### Point defects in crystals that contain sulfur and their distance to the site's neighbours and substitution energy

The following table contains calculated values: the distance to the site's neighbours and substitution energy of 16 point defects in crystals that contain sulfur, obtained with PET-OMat-S+D3(BJ) in UPET.

| crystal | crystal structure | defect | mean distance to neighbours (Å) | substitution energy (eV) |
|---|---|---|---|---|
| WMoSe3S | P3m1 | Ga-doped, cell of 36 atoms | 2.52 | 3.41 |
| Ga8Se5S3 | P3m1 | Fe-doped, cell of 48 atoms | 2.40 | 1.82 |
| MoSeS | P-6m2 | Sb-doped, cell of 24 atoms | 2.76 | 1.55 |
| Ga2In2Se3S | P3m1 | Hg-doped, cell of 32 atoms | 2.65 | 1.19 |
| MgIn2S4 | I4_1/amd | Si-doped, cell of 28 atoms | 2.37 | 1.14 |
| MgZn3SeS3 | R3m | In-doped, cell of 32 atoms | 2.50 | 1.11 |
| WMoSeS3 | P3m1 | As-doped, cell of 36 atoms | 2.57 | 1.10 |
| SnS2 | Fd-3m | Re-doped, cell of 24 atoms | 2.40 | 1.00 |
| Mg4Te2SeS | Amm2 | Br-doped, cell of 32 atoms | 2.86 | 1.00 |
| Zn2In2S5 | R3m | Ga-doped, cell of 36 atoms | 2.36 | 0.99 |
| W4SeS7 | Cm | Cl-doped, cell of 24 atoms | 2.49 | 0.78 |
| GeSn2Se5S | – | Sb-doped, sheet, cell of 27 atoms | 2.69 | 0.76 |
| HfSnS4 | Imma | Ga-doped, cell of 24 atoms | 2.51 | 0.58 |
| SbSI | Pnma | Br-doped, cell of 24 atoms | 2.95 | -0.29 |
| SnSeS | P3m1 | Cl-doped, cell of 36 atoms | 2.79 | -0.69 |
| Ga3InSe2S2 | P3m1 | Al-doped, cell of 32 atoms | 2.35 | -0.86 |

In this table, the substitution energy and the distance to the site's neighbours show no clear relation. All defects considered are neutral. Their energies are given for atoms exchanged with the pure elements.